Table of mean nearest-neighbour distance and surface energy for films with (10-11) faces

For 10 films with (10-11) faces, the table gives the mean nearest-neighbour distance and surface energy as calculated in UPET 0.3.1 at the PET-MAD-S 1.6 level.

```
crystal	crystal structure	film	mean nearest-neighbour distance (Å)	surface energy (J/m²)
Ba2N(10-11)	R-3m	10.1 Å	2.648	0.3
CaZn2Sb2(10-11)	P-3m1	13.6 Å	2.751	0.4
MgAl2(10-11)	P-3m1	5.1 Å	2.748	0.7
AlAg(10-11)	R-3m	5.1 Å	2.643	0.9
Ag(10-11)	R-3m	12.3 Å	2.871	1.0
RhPb(10-11)	P6/mmm	10.9 Å	2.717	1.0
NaSbO3(10-11)	R-3	13.5 Å	2.026	1.2
In2O3(10-11)	R-3c	9.2 Å	2.066	1.7
Zr(10-11)	hcp	19.7 Å	3.109	1.8
Nb2WMo2(10-11)	R-3m	11.3 Å	2.679	3.1
```

Knowing the surface energy of a crystal in this table tells little about its mean nearest-neighbour distance. Nb2WMo2(10-11) has the highest surface energy in the table, 3.1 J/m², and Ba2N(10-11) has the lowest surface energy, 0.3 J/m².